# Calculated maximum shift of a host atom, outward shift of the neighbours and defect formation energy for nitrogen vacancies in crystals that contain nitrogen

For 12 nitrogen vacancies in crystals that contain nitrogen I calculated the maximum shift of a host atom, outward shift of the neighbours and defect formation energy with PBEsol, using VASP. The results are in the table.

```
crystal,crystal structure,defect,max. shift of a host atom (Å),mean outward shift of neighbours (Å),defect formation energy (eV)
TaWCN,Pmm2,"N vacancy, cell of 31 atoms",0.021,0.01,4.45
GaAlN2,P4/mmm,"N vacancy (next to 4 Al and 2 Ga), +0.8% biaxial strain in the (001) plane, cell of 31 atoms",0.131,0.03,4.16
ScAlN2,Cm,"N vacancy (site 1 of 6), cell of 35 atoms",0.084,0.07,3.90
HfTaN2,P-6m2,"N vacancy, cell of 35 atoms",0.071,0.00,3.34
ZrHfTiN3,P3m1,"N vacancy (next to 3 Ti and 3 Zr), cell of 23 atoms",0.098,0.07,3.24
TaNbN2,P-6m2,"N vacancy, cell of 35 atoms",0.044,-0.01,3.06
Sc2AlInN4,Pmm2,"N vacancy (site 1 of 4), cell of 31 atoms",0.319,0.02,2.64
AlGa2PN2,Cm,"N vacancy (site 4 of 4), cell of 23 atoms",0.416,0.02,2.60
Ti4CN3,Cmmm,"N vacancy (site 2 of 2), cell of 31 atoms",0.078,0.07,2.60
Sc2AlIn2N5,C2/m,"N vacancy (next to 2 In and 4 Sc), cell of 29 atoms",0.158,-0.01,2.54
Ga4AsN3,P-43m,"N vacancy, cell of 31 atoms",0.445,0.08,0.46
Ga2CuSiN4,P-6m2,"N vacancy (next to 3 Cu), cell of 31 atoms",0.338,-0.34,-0.21
```

Of all entries, the N vacancy in TaWCN comes out with the highest defect formation energy (4.45 eV). The lowest defect formation energy is that of the N vacancy in Ga2CuSiN4, at −0.21 eV. Sorting by defect formation energy roughly reverses the order by maximum shift of a host atom, since higher defect formation energies tend to come with smaller maximum shifts of a host atom. The N vacancy in GaAlN2 and the N vacancy in TaNbN2 go against this. The N vacancy in GaAlN2 has the higher defect formation energy of the two, 4.16 eV compared with 3.06 eV, but its maximum shift of a host atom, 0.131 Å, is larger than the 0.044 Å of the N vacancy in TaNbN2. The N vacancy in Sc2AlInN4 and the N vacancy in Ti4CN3 have nearly the same defect formation energy (2.64 eV and 2.60 eV) but clearly different maximum shifts of a host atom: 0.319 Å and 0.078 Å. Taking only the 4 crystals that contain gallium, I get a mean defect formation energy of 1.75 eV, against 3.22 eV for all other entries.

Neutral defects only. The pure elements are the reservoir for the atoms exchanged.